This page collects calculated minimum direct gap, mean nearest-neighbour distance and density for 6 crystals of four elements. The calculations used B3LYP in VASP 6.6.1. The column for mean atomic mass comes from the formula alone.

```
crystal    structure  minimum direct gap (eV)  mean atomic mass (u)  mean nearest-neighbour distance (Å)  density (g/cm³)
AlCdPS           R3m                    3.007                 50.61                                 2.39              3.6
Al4CN2O        I-42m                    4.233                 20.49                                 1.91              3.1
MgCd2Se2S       P3m1                    1.963                 73.19                                 2.78              5.5
ScCdPS           R3m                    3.463                 55.10                                 2.53              3.4
InCdPS           R3m                    1.645                 72.57                                 2.57              4.5
Al4SeCN2       I-42m                    2.035                 28.37                                 2.01              3.5
```

Every crystal holds the same rank in mean nearest-neighbour distance as in mean atomic mass. The mean nearest-neighbour distance ranges from 1.91 Å for Al4CN2O to 2.78 Å for MgCd2Se2S.